# Table: defect formation energy, outward shift of the neighbours and gap between filled and empty levels of point defects in crystals that contain oxygen

Below are defect formation energy, outward shift of the neighbours and gap between filled and empty levels of 15 point defects in crystals that contain oxygen. All values come from r2SCAN calculations run in the unnamed plane-wave code.

```json
[
  {"crystal": "Al3GaO6", "crystal structure": "Cm", "defect": "O vacancy (site 5 of 6), cell of 39 atoms", "defect formation energy (eV)": 7.056, "mean outward shift of neighbours (Å)": -0.05, "gap between filled and empty levels (eV)": 3.08},
  {"crystal": "Ti3O", "crystal structure": "P-31c", "defect": "Ti vacancy, cell of 47 atoms", "defect formation energy (eV)": 2.996, "mean outward shift of neighbours (Å)": 0.08, "gap between filled and empty levels (eV)": 0.00},
  {"crystal": "Sc2AlInO6", "crystal structure": "R3", "defect": "Al vacancy, cell of 39 atoms", "defect formation energy (eV)": 13.159, "mean outward shift of neighbours (Å)": 0.26, "gap between filled and empty levels (eV)": 0.43},
  {"crystal": "HfTiPb2O6", "crystal structure": "Pmm2", "defect": "O vacancy (next to 1 Hf and 1 Ti), cell of 39 atoms", "defect formation energy (eV)": 5.431, "mean outward shift of neighbours (Å)": 0.12, "gap between filled and empty levels (eV)": 0.96},
  {"crystal": "ZnSiO3", "crystal structure": "R-3", "defect": "Si-on-Zn antisite, cell of 40 atoms", "defect formation energy (eV)": 3.183, "mean outward shift of neighbours (Å)": -0.08, "gap between filled and empty levels (eV)": 1.72},
  {"crystal": "NaLiNb2O6", "crystal structure": "R3", "defect": "Na-on-Li antisite, cell of 40 atoms", "defect formation energy (eV)": 0.300, "mean outward shift of neighbours (Å)": 0.07, "gap between filled and empty levels (eV)": 3.66},
  {"crystal": "Zr2HfTiO8", "crystal structure": "I-4", "defect": "Hf vacancy, cell of 47 atoms", "defect formation energy (eV)": 17.233, "mean outward shift of neighbours (Å)": 0.01, "gap between filled and empty levels (eV)": 1.01},
  {"crystal": "Zn3TeO6", "crystal structure": "R3", "defect": "Zn vacancy (site 3 of 3), cell of 39 atoms", "defect formation energy (eV)": 6.101, "mean outward shift of neighbours (Å)": 0.15, "gap between filled and empty levels (eV)": 0.00},
  {"crystal": "SiGe3O8", "crystal structure": "C2/m", "defect": "Si vacancy, cell of 47 atoms", "defect formation energy (eV)": 15.594, "mean outward shift of neighbours (Å)": 0.13, "gap between filled and empty levels (eV)": 0.31},
  {"crystal": "NiWO4", "crystal structure": "P2/c", "defect": "Ni vacancy, cell of 23 atoms", "defect formation energy (eV)": 4.817, "mean outward shift of neighbours (Å)": 0.12, "gap between filled and empty levels (eV)": 0.00},
  {"crystal": "Li4Nb3Mn3Te2O16", "crystal structure": "Cm", "defect": "Li vacancy (site 1 of 4), cell of 27 atoms", "defect formation energy (eV)": 2.313, "mean outward shift of neighbours (Å)": 0.14, "gap between filled and empty levels (eV)": 0.79},
  {"crystal": "Mg2GeSnO6", "crystal structure": "R3", "defect": "Sn vacancy, cell of 39 atoms", "defect formation energy (eV)": 10.899, "mean outward shift of neighbours (Å)": 0.18, "gap between filled and empty levels (eV)": 0.00},
  {"crystal": "MgZn3Cd2O6", "crystal structure": "Cm", "defect": "Cd-on-Zn antisite (site 1 of 3), cell of 36 atoms", "defect formation energy (eV)": 1.102, "mean outward shift of neighbours (Å)": 0.18, "gap between filled and empty levels (eV)": 0.88},
  {"crystal": "ZrO2", "crystal structure": "Pca2_1", "defect": "O vacancy (4-fold site), cell of 23 atoms", "defect formation energy (eV)": 0.714, "mean outward shift of neighbours (Å)": 0.00, "gap between filled and empty levels (eV)": 1.35},
  {"crystal": "La5YO9", "crystal structure": "Cm", "defect": "O vacancy (site 4 of 9), cell of 44 atoms", "defect formation energy (eV)": 6.812, "mean outward shift of neighbours (Å)": 0.09, "gap between filled and empty levels (eV)": 0.71}
]
```

In most cases a larger outward shift of the neighbours comes with a smaller gap between filled and empty levels. The comparison between the Cd-on-Zn antisite in MgZn3Cd2O6 and the Ti vacancy in Ti3O breaks the pattern. The outward shift of the neighbours is 0.18 Å for the Cd-on-Zn antisite in MgZn3Cd2O6 and 0.08 Å for the Ti vacancy in Ti3O, but the gap between filled and empty levels of the Cd-on-Zn antisite in MgZn3Cd2O6, 0.88 eV, is larger than the 0.00 eV found for the Ti vacancy in Ti3O. The defect energies assume neutral defects and atoms exchanged with the pure elements.